## Films with (001) faces: work function and density of states near the Fermi level

We report here the work function and density of states near the Fermi level of 9 films with (001) faces, as calculated at the PW91 level in Quantum ESPRESSO. Prior to these calculations, all structures were relaxed with PBEsol.

```
crystal,crystal structure,film,work function (eV),DOS within 0.2 eV of the Fermi level (states/eV per atom)
ScP(001),rock salt,10.5 Å,4.4,0.1
AlPt(001),P2_13,9.7 Å,4.5,0.3
ZrN(001),rock salt,6.8 Å,2.2,0.3
Ga2Cu(001),P4/mmm,17.3 Å,4.7,0.4
ScB12(001),Fm-3m,3.7 Å,5.9,0.4
HfN(001),rock salt,4.5 Å,2.9,0.5
SnSb(001),rock salt,15.2 Å,4.2,0.5
WMo(001),Pmmm,4.4 Å,4.5,1.0
Zr2Ag(001),I4/mmm,17.9 Å,3.9,1.0
```

ScB12(001) shows the largest work function (5.9 eV) and ZrN(001) the smallest (2.2 eV). The data show no consistent trend linking the work function to the density of states near the Fermi level.